**A table of shear modulus, volume per atom and bulk modulus for crystals that contain nitrogen**

Each row of the table is one of 12 crystals that contain nitrogen, and the columns give the shear modulus, volume per atom and bulk modulus. These numbers were not measured but calculated, with PET-MAD-S 1.6 in UPET 0.3.1.

```
crystal	shear modulus (GPa)	volume per atom (Å³)	bulk modulus (GPa)
TiInN2 (P4/nmm)	128.5	11.2	207.9
Sc3AlGa2N6 (C2/m)	132.0	10.2	212.1
ZrHfN2 (Fdd2)	172.3	11.8	225.9
Ti2VMoN4 (Cm)	142.6	9.4	284.5
Ga3As2N (Imm2)	53.4	18.3	87.4
Zr3Si3N8 (R3)	85.5	11.7	167.2
Al2Ga4SbP2N3 (Pm)	51.7	16.2	96.5
Ti6CN5 (P-3m1)	160.0	9.7	252.1
Ge3Sn3N8 (P-6)	54.0	14.3	112.3
YN (zinc blende)	38.3	18.2	112.5
Li8PH2N (I-4)	17.7	12.1	33.9
Nb2V2N5 (Cm)	135.0	10.3	223.9
```

- The volume per atom spans a range from 9.4 Å³ for Ti2VMoN4 up to 18.3 Å³ for Ga3As2N. These are the smallest and largest values in the table.
- Comparing any two crystals in the table, the one with the higher bulk modulus will usually have the smaller volume per atom. This is a general pattern rather than a rule without exceptions.
- One exception is given by YN and Li8PH2N, with values of bulk modulus of 112.5 GPa and 33.9 GPa and values of volume per atom of 18.2 Å³ and 12.1 Å³. Here the crystal with the higher bulk modulus, YN, has the larger volume per atom.
- Taking the mean volume per atom over the 3 crystals that contain titanium gives 10.1 Å³. For the remaining crystals, the mean is 13.7 Å³.
- Looking only at the bulk modulus, we could hardly tell Ge3Sn3N8 (112.3 GPa) from YN (112.5 GPa). Their volume per atom, however, is clearly different, with 14.3 Å³ for Ge3Sn3N8 and 18.2 Å³ for YN.

We should add that whether every one of these crystals can be made is not something these calculations reveal. Some of them are only on paper.